The table below lists the electron affinity and band gap of 8 films that contain cadmium, all of which I calculated with PBE in Quantum ESPRESSO.

```
crystal           crystal structure   film  electron affinity (eV)  band gap (eV)
CdPb2As2(100)                Cmc2_1  9.0 Å                     3.9          0.371
ZnCdBrN(11-20)                  R3m  3.5 Å                     4.2          0.374
CdO(110)                zinc blende  7.3 Å                     5.0          0.657
Cd5Te3Se2(010)                   Cm  6.9 Å                     4.0          1.421
MgCd4TeS4(100)                I-4m2  4.3 Å                     3.7          1.573
MgZnCdTe3(11-20)               P3m1  6.8 Å                     3.6          1.812
MgCdTe2(11-20)                  R3m  4.6 Å                     3.3          2.363
Zn3Cd2S5(11-20)                 R3m  4.0 Å                     3.7          2.451
```

On the whole, the electron affinity is smaller where the band gap is larger. The electron affinity of CdO(110) is larger than that of CdPb2As2(100) (5.0 eV against 3.9 eV), even though CdO(110) has the larger band gap (0.657 eV against 0.371 eV). The 3 crystals that contain magnesium have a mean electron affinity of 3.5 eV. The others average 4.2 eV. I find the largest electron affinity for CdO(110) and the smallest for MgCdTe2(11-20), at 5.0 eV and 3.3 eV respectively.